Fermi velocity and density of states near the Fermi level of crystals of three elements

In the following table, 19 crystals of three elements are compared by their Fermi velocity and density of states near the Fermi level. These values come from calculations with rSCAN in GPAW 26.7.0. The crystal structures used here had been relaxed beforehand with a different method, r2SCAN. The mean atomic mass does not come from the calculations, since it is fixed by the chemical formula.

\begin{tabular}{lrrr}
\hline
crystal & mean atomic mass (u) & mean Fermi velocity (×10⁵ m/s) & DOS within 0.2 eV of the Fermi level (states/eV per atom) \\
\hline
Zn2AsBr (R-3m) & 71.4 & 7.0 & 0.17 \\
LiMg2Tl (Heusler) & 65.0 & 7.1 & 0.22 \\
LiMg2Hg (Heusler) & 64.0 & 11.6 & 0.24 \\
LiMg2Zn (Heusler) & 30.2 & 11.4 & 0.24 \\
Li2AuGe (F-43m) & 70.9 & 10.1 & 0.25 \\
Zn2BiBr (R-3m) & 104.9 & 8.5 & 0.28 \\
InAu2Pd (P3m1) & 153.8 & 7.8 & 0.35 \\
ZrNbN2 (R-3m) & 53.0 & 8.4 & 0.35 \\
Zn2AuGe (F-43m) & 100.1 & 10.0 & 0.45 \\
BaAlSn (P-6m2) & 94.3 & 5.4 & 0.45 \\
PtIrW2 (Pmm2) & 188.7 & 5.8 & 0.46 \\
ZrVN2 (R-3m) & 42.5 & 4.3 & 0.49 \\
CoAuSn2 (P-3m1) & 123.3 & 6.7 & 0.52 \\
CoPdSn2 (P-3m1) & 100.7 & 6.7 & 0.54 \\
CoCuSn2 (P-3m1) & 90.0 & 6.1 & 0.59 \\
CoAgSn2 (P-3m1) & 101.1 & 5.8 & 0.61 \\
TaNbW2 (Pmmm) & 160.4 & 6.3 & 0.74 \\
TiAlFe2 (Heusler) & 46.6 & 2.1 & 0.77 \\
TiTaW2 (Pmmm) & 149.1 & 4.6 & 1.19 \\
\hline
\end{tabular}

Crystals with a higher density of states near the Fermi level mostly have a lower Fermi velocity, although this is a tendency and not a strict rule. An exception is Zn2AuGe: its density of states near the Fermi level is higher than that of Zn2AsBr (0.45 states/eV per atom against 0.17 states/eV per atom), yet its Fermi velocity is higher (10.0 ×10⁵ m/s against 7.0 ×10⁵ m/s).